Computed mean nearest-neighbour distance and maximum zone-centre phonon frequency without LO shift for crystals that contain titanium

All values below are calculated results, not measurements: mean nearest-neighbour distance and maximum zone-centre phonon frequency without LO shift of 9 crystals that contain titanium, obtained with vdW-DF-cx using SIESTA 5.4.2.

```
crystal	structure	mean nearest-neighbour distance (Å)	max. phonon at Γ, no LO shift (cm⁻¹)
TiC	rock salt	2.157	537.9
TiIn	CsCl type	2.909	217.5
SrTiO3	cubic perovskite	2.116	540.7
TiGeO3	cubic perovskite	2.089	577.9
TiIrO4	Cmmm	1.973	776.3
TiPbSb2	R3m	2.738	257.4
Ti3InN	Pm-3m	2.258	592.5
HfTiO4	I-4m2	1.983	685.7
TiS3	P2_1/m	2.274	524.0
```

Sorting by maximum zone-centre phonon frequency without LO shift roughly reverses the order by mean nearest-neighbour distance, with a higher maximum zone-centre phonon frequency without LO shift usually meaning a smaller mean nearest-neighbour distance. Ti3InN goes against this: its maximum zone-centre phonon frequency without LO shift is higher than that of SrTiO3 (592.5 cm⁻¹ against 540.7 cm⁻¹), yet its mean nearest-neighbour distance is larger (2.258 Å against 2.116 Å). The highest maximum zone-centre phonon frequency without LO shift in the table belongs to TiIrO4 (776.3 cm⁻¹), the lowest to TiIn (217.5 cm⁻¹). Mean maximum zone-centre phonon frequency without LO shift: 645.1 cm⁻¹ for the 4 crystals that contain oxygen, 425.9 cm⁻¹ for the remaining ones.